The ionisation energy, electron affinity, surface energy and minimum direct gap shown here for 8 films with (100) faces come from PBEsol calculations run in CP2K.

| crystal | crystal structure | film | ionisation energy (eV) | electron affinity (eV) | surface energy (J/m²) | minimum direct gap (eV) |
|---|---|---|---|---|---|---|
| Pb3Se2S(100) | Immm | 4.3 Å | 4.71 | 3.20 | 0.3 | 1.750 |
| Ga5Sb4As(100) | I-4 | 9.5 Å | 4.88 | 4.07 | 0.7 | 0.894 |
| Si2GeC(100) | Pmn2_1 | 8.5 Å | 4.91 | 4.60 | 1.2 | 0.722 |
| Sc2GeTe4(100) | I-4m2 | 5.8 Å | 5.02 | 4.38 | 0.3 | 1.095 |
| KLaTiO4(100) | P4/nmm | 3.8 Å | 5.35 | 1.67 | 0.8 | 3.701 |
| HfTiO4(100) | C2/m | 15.1 Å | 5.95 | 3.83 | 1.2 | 2.425 |
| LaGaO3(100) | Pnma | 11.0 Å | 6.06 | 3.45 | 1.2 | 2.648 |
| HfO2(100) | Pca2_1 | 7.8 Å | 7.32 | 3.34 | 1.7 | 3.973 |

Crystals with a larger minimum direct gap mostly have a smaller electron affinity. LaGaO3(100) and Pb3Se2S(100) go against this tendency. The minimum direct gap of LaGaO3(100) is larger (2.648 eV against 1.750 eV), but its electron affinity is larger (3.45 eV against 3.20 eV). The 4 crystals that contain oxygen have a mean minimum direct gap of 3.187 eV, the others one of 1.115 eV. With 3.973 eV, HfO2(100) has the largest minimum direct gap listed, while Si2GeC(100) has the smallest at 0.722 eV.